## Calculated values: change in volume per atom and distance to the site's neighbours of point defects in crystals that contain tungsten

For 16 point defects in crystals that contain tungsten I calculated change in volume per atom and distance to the site's neighbours with CHGNet 0.3.0. The runs were done in the chgnet package, and the results are in the table.

| crystal | crystal structure | defect | change in volume (%) | mean distance to neighbours (Å) |
|---|---|---|---|---|
| WMoPb2O8 | I-4 | In-doped, cell of 24 atoms | -5.9 | 2.45 |
| RuWO4 | Cmmm | 12.5% N, −2% biaxial strain in the (010) plane | -0.3 | 1.89 |
| VCo2WSi2 | Pmc2_1 | 12.5% Ni | 0.1 | 2.61 |
| PdIr2W | P-6m2 | Pt-doped, +0.75% biaxial strain in the (0001) plane, cell of 36 atoms | 0.1 | 2.79 |
| Fe2W | P6_3/mmc | 4.17% Mn | 0.1 | 2.36 |
| TaRuWMo | F-43m | Pt-doped, cell of 32 atoms | 0.3 | 2.79 |
| W3MoO12 | Pmm2 | F-doped, cell of 32 atoms | 0.6 | 2.06 |
| Ta2VWP4 | P3m1 | 6.25% Se | 0.8 | 2.60 |
| CrWN2 | Pmm2 | 25% Ta | 0.9 | 2.18 |
| NbAl10W | P312 | 2.5% Cd | 1.5 | 2.93 |
| LiNbWO6 | R3 | Na-doped, cell of 36 atoms | 2.9 | 2.43 |
| WSiC2 | R3m | Sb-doped, cell of 28 atoms | 3.1 | 2.11 |
| TiW | Cmmm | 25% Hf | 3.8 | 2.80 |
| WSi2 | I4/mmm | 5.56% Bi | 4.4 | 2.76 |
| W2MoN3 | Amm2 | 16.7% P, +1% biaxial strain in the (001) plane | 6.2 | 2.36 |
| WSiO4 | I-4m2 | Al-doped, cell of 24 atoms | 6.9 | 1.75 |

The largest change in volume per atom in the table belongs to Al-doped WSiO4 (6.9 %), the smallest to In-doped WMoPb2O8 (-5.9 %). I see no consistent connection between distance to the site's neighbours and change in volume per atom in these data.

4 of the crystals contain silicon. Their mean change in volume per atom is 3.6 %, compared with 0.9 % for the rest. The distance to the site's neighbours of In-doped WMoPb2O8 (2.45 Å) is close to that of Na-doped LiNbWO6 (2.43 Å). Their change in volume per atom values, -5.9 % and 2.9 %, are not.